The table below lists the mean nearest-neighbour distance, surface energy and work function of 12 films with (100) faces. I calculated all values with PBEsol in GPAW.

| crystal | crystal structure | film | mean nearest-neighbour distance (Å) | surface energy (J/m²) | work function (eV) |
|---|---|---|---|---|---|
| AlCuRu2(100) | Pmn2_1 | 4.3 Å | 2.4878 | 1.8 | 4.8 |
| MoGe2(100) | Pnma | 6.3 Å | 2.5663 | 2.0 | 4.8 |
| TiSi(100) | Cmmm | 9.0 Å | 2.6199 | 1.8 | 3.9 |
| LaAl2Pd2(100) | P4/nmm | 6.6 Å | 2.5934 | 1.3 | 3.8 |
| ZrGa3(100) | I4/mmm | 7.7 Å | 2.7324 | 1.7 | 4.2 |
| Si2Ge3C(100) | Imm2 | 5.4 Å | 2.1388 | 0.9 | 4.9 |
| Al3InAs4(100) | I4/mmm | 8.1 Å | 2.5886 | 0.5 | 4.7 |
| CoPtSiGe(100) | Pmn2_1 | 7.0 Å | 2.3013 | 2.0 | 4.8 |
| WSiGe(100) | Ibam | 8.0 Å | 2.5762 | 2.2 | 4.5 |
| ZrCuSi2(100) | P4/nmm | 5.5 Å | 2.4762 | 2.1 | 4.3 |
| AlCuAg2(100) | I-4m2 | 5.7 Å | 2.7002 | 1.4 | 4.4 |
| Hf4CuAg(100) | C2/m | 5.7 Å | 2.7752 | 2.8 | 3.9 |

The work functions range from 3.8 eV for LaAl2Pd2(100) up to 4.9 eV for Si2Ge3C(100). Crystals with a larger work function mostly turn out to have a smaller mean nearest-neighbour distance. The tendency does not hold for ZrGa3(100) compared with LaAl2Pd2(100). Although the work function of ZrGa3(100) is larger (4.2 eV against 3.8 eV), its mean nearest-neighbour distance, 2.7324 Å, is larger than the 2.5934 Å of LaAl2Pd2(100). The 4 crystals that contain germanium have a mean work function of 4.8 eV, the others one of 4.2 eV.